## Crystals that contain oxygen: calculated net spin moment per atom and volume per atom

The net spin moment per atom and volume per atom given here for 9 crystals that contain oxygen were obtained by calculation, with PBE+D3(BJ) as the method and VASP as the code. While the other values are calculated, the mean atomic mass is simply obtained from the chemical formula.

```
crystal,structure,net moment per atom (μB),mean atomic mass (u),volume per atom (Å³)
MnO2,I4_1/amd,1.00,29.0,10.41
Mn2FeO6,Cmce,0.89,29.1,10.88
VMn3O8,R-3m,0.83,28.6,10.94
VClO,Pmmn,0.67,34.1,16.12
VO2,CdI2 type,0.33,27.6,10.80
CuSnO2,Imma,0.17,53.6,16.64
VBiSe2O2,P-6m2,0.06,75.0,16.51
GaCuO2,P3m1,0.03,41.3,11.76
CuSn3O4,Fmm2,0.00,60.5,17.01
```

The two properties tend to move in opposite directions: where the net spin moment per atom is larger, the volume per atom is usually smaller. Not every pair fits the tendency. The net spin moment per atom of VMn3O8 (0.83 μB) is larger than that of VO2 (0.33 μB), but the volume per atom of VMn3O8, 10.94 Å³, is larger than the 10.80 Å³ found for VO2. The 3 crystals that contain manganese have a mean net spin moment per atom of 0.91 μB, while the remaining crystals average 0.21 μB.